The following table gathers the density of states near the Fermi level and work function of 10 films that contain tin. All values come from calculations with PBEsol, carried out in VASP 6.6.1.

| crystal | crystal structure | film | DOS within 0.2 eV of the Fermi level (states/eV per atom) | work function (eV) |
|---|---|---|---|---|
| Ni3Sn(111) | Cu3Au type | 4.2 Å | 1.601 | 4.74 |
| CoNiAg4Sn2(100) | – | 9 Å, Co at the surface | 0.770 | 4.60 |
| TiCo2Sn(110) | Heusler | 6.4 Å | 0.682 | 4.41 |
| ZnNiSn2(11-20) | P-3m1 | 4.2 Å | 0.623 | 4.48 |
| PtSn(11-20) | NiAs type | 8.2 Å | 0.605 | 4.65 |
| Cd2Sn(001) | – | 7 Å, Cd at the surface | 0.532 | 4.24 |
| SnC(11-20) | R-3m | 3.5 Å | 0.526 | 3.74 |
| LiCdSn(11-20) | P6_3/mmc | 7.2 Å | 0.422 | 4.35 |
| CuAuGeSn(10-10) | – | 7 Å, Ge at the surface | 0.418 | 4.47 |
| Si3Sn(001) | Pmma | 11.4 Å, H-capped | 0.052 | 3.91 |

In most cases, a crystal with a larger work function also has a higher density of states near the Fermi level, though this should be read as a tendency rather than a strict rule. Looking closely, CuAuGeSn(10-10) and Cd2Sn(001) do not fit the pattern. The work function is 4.47 eV for CuAuGeSn(10-10) and 4.24 eV for Cd2Sn(001), while the density of states near the Fermi level is 0.418 states/eV per atom for CuAuGeSn(10-10) and 0.532 states/eV per atom for Cd2Sn(001), so the density of states near the Fermi level of CuAuGeSn(10-10) is lower. Another case of this kind is PtSn(11-20) set beside TiCo2Sn(110): the work function of PtSn(11-20) is larger (4.65 eV versus 4.41 eV), whereas its density of states near the Fermi level is lower, 0.605 states/eV per atom against 0.682 states/eV per atom for TiCo2Sn(110). The 3 crystals that contain nickel have a mean work function of 4.61 eV, while the remaining ones average 4.25 eV.